This table gives computed densities of states near the Fermi level for 15 crystals of two elements. The calculations used PBE as implemented in Quantum ESPRESSO 7.5. The crystal structures were relaxed beforehand with r2SCAN. The mean atomic mass is not a computed result. It follows directly from the chemical formula.

| crystal | structure | DOS within 0.2 eV of the Fermi level (states/eV per atom) | mean atomic mass (u) |
|---|---|---|---|
| SrAl4 | I4/mmm | 0.244 | 39.1 |
| ZrN | rock salt | 0.339 | 52.6 |
| NbN | WC type | 0.112 | 53.5 |
| NbN | wurtzite | 0.293 | 53.5 |
| NbN | NiAs type | 0.199 | 53.5 |
| Ti3Sn | Cmcm | 0.954 | 65.6 |
| Al3Au | P6_3/mmc | 0.447 | 69.5 |
| CaPd2 | cubic Laves | 0.561 | 84.3 |
| V3Pt | Pm-3n | 1.373 | 87.0 |
| Ba2N | R-3m | 0.620 | 96.2 |
| MgPt | CsCl type | 0.486 | 109.7 |
| TiW | P3m1 | 1.336 | 115.9 |
| NbW | P4/nmm | 0.656 | 138.4 |
| NbAu | P4/nmm | 0.660 | 144.9 |
| ZrTl | P4/nmm | 1.190 | 147.8 |

We observe a positive trend between the density of states near the Fermi level and the mean atomic mass. Exceptions may occur. The trend does not hold for Ti3Sn and MgPt. Ti3Sn has a density of states near the Fermi level of 0.954 states/eV per atom, which is higher than the 0.486 states/eV per atom of MgPt. Its mean atomic mass of 65.6 u is still lower than the 109.7 u of MgPt.